# A computational survey of minimum direct gap, volume per atom and shear modulus in crystals of two elements

This table collects optB86b-vdW results for the minimum direct gap, volume per atom and shear modulus of 8 crystals of two elements. I performed the calculations with VASP. The mean atomic mass in the table is not a result of the calculations but follows directly from each formula.

| crystal | structure | mean atomic mass (u) | minimum direct gap (eV) | volume per atom (Å³) | shear modulus (GPa) |
|---|---|---|---|---|---|
| WTe2 | P6_3/mmc | 146.35 | 1.01 | 25.45 | 33.30 |
| GaAs | zinc blende | 72.32 | 0.23 | 23.22 | 40.59 |
| AlP | zinc blende | 28.98 | 3.20 | 20.67 | 46.96 |
| WS2 | P6_3/mmc | 82.65 | 1.81 | 17.99 | 43.00 |
| GaN | zinc blende | 41.87 | 1.67 | 11.55 | 104.47 |
| SiC | zinc blende | 20.05 | 4.57 | 10.46 | 185.41 |
| MgO | rock salt | 20.15 | 4.79 | 9.40 | 129.14 |
| AlN | rock salt | 20.49 | 5.68 | 8.34 | 222.69 |

I observe a tendency for the shear modulus to decrease as the volume per atom increases, with some exceptions. An exception is found for AlP and WS2: the volume per atom of AlP is larger (20.67 Å³ against 17.99 Å³), yet its shear modulus is higher (46.96 GPa against 43.00 GPa).